Values of mean nearest-neighbour distance, elastic constant C11, transverse speed of sound and band gap were calculated for 10 crystals of three elements using r2SCAN+D3(BJ) in VASP and are tabulated here.

```json
[
  {"crystal": "Si2GeC", "structure": "I-42d", "mean nearest-neighbour distance (Å)": 2.043, "C11 (GPa)": 251, "transverse speed of sound (km/s)": 5.2, "band gap (eV)": 0.726},
  {"crystal": "Ga3AlN4", "structure": "P-43m", "mean nearest-neighbour distance (Å)": 1.909, "C11 (GPa)": 293, "transverse speed of sound (km/s)": 4.6, "band gap (eV)": 2.853},
  {"crystal": "InBN2", "structure": "P-4m2", "mean nearest-neighbour distance (Å)": 1.779, "C11 (GPa)": 405, "transverse speed of sound (km/s)": 4.2, "band gap (eV)": 1.150},
  {"crystal": "Si2SnC", "structure": "I-42d", "mean nearest-neighbour distance (Å)": 2.109, "C11 (GPa)": 210, "transverse speed of sound (km/s)": 4.2, "band gap (eV)": 0.283},
  {"crystal": "Al4Sb3P", "structure": "P-43m", "mean nearest-neighbour distance (Å)": 2.511, "C11 (GPa)": 98, "transverse speed of sound (km/s)": 3.0, "band gap (eV)": 1.217},
  {"crystal": "Mg2SeS", "structure": "P-4m2", "mean nearest-neighbour distance (Å)": 2.475, "C11 (GPa)": 91, "transverse speed of sound (km/s)": 2.6, "band gap (eV)": 3.528},
  {"crystal": "MgSnAs2", "structure": "I-42d", "mean nearest-neighbour distance (Å)": 2.602, "C11 (GPa)": 78, "transverse speed of sound (km/s)": 2.4, "band gap (eV)": 1.059},
  {"crystal": "HgCdSe2", "structure": "P-4m2", "mean nearest-neighbour distance (Å)": 2.650, "C11 (GPa)": 78, "transverse speed of sound (km/s)": 1.4, "band gap (eV)": 0.162},
  {"crystal": "HgCdTe2", "structure": "P-4m2", "mean nearest-neighbour distance (Å)": 2.825, "C11 (GPa)": 66, "transverse speed of sound (km/s)": 1.4, "band gap (eV)": 0.315},
  {"crystal": "Hg2SeS", "structure": "P-4m2", "mean nearest-neighbour distance (Å)": 2.591, "C11 (GPa)": 81, "transverse speed of sound (km/s)": 1.2, "band gap (eV)": 0.000}
]
```

The elastic constant C11 ranges from 66 GPa for HgCdTe2 to 405 GPa for InBN2. Ranked by elastic constant C11, the crystals largely fall in the reverse order in mean nearest-neighbour distance, but the match is not exact. The tendency does not hold for Al4Sb3P and Mg2SeS. Although Al4Sb3P has a higher elastic constant C11 (98 GPa against 91 GPa), its mean nearest-neighbour distance is larger (2.511 Å against 2.475 Å). Crystals that contain mercury, 3 in total, average 75 GPa in elastic constant C11, compared with 204 GPa for the remaining ones.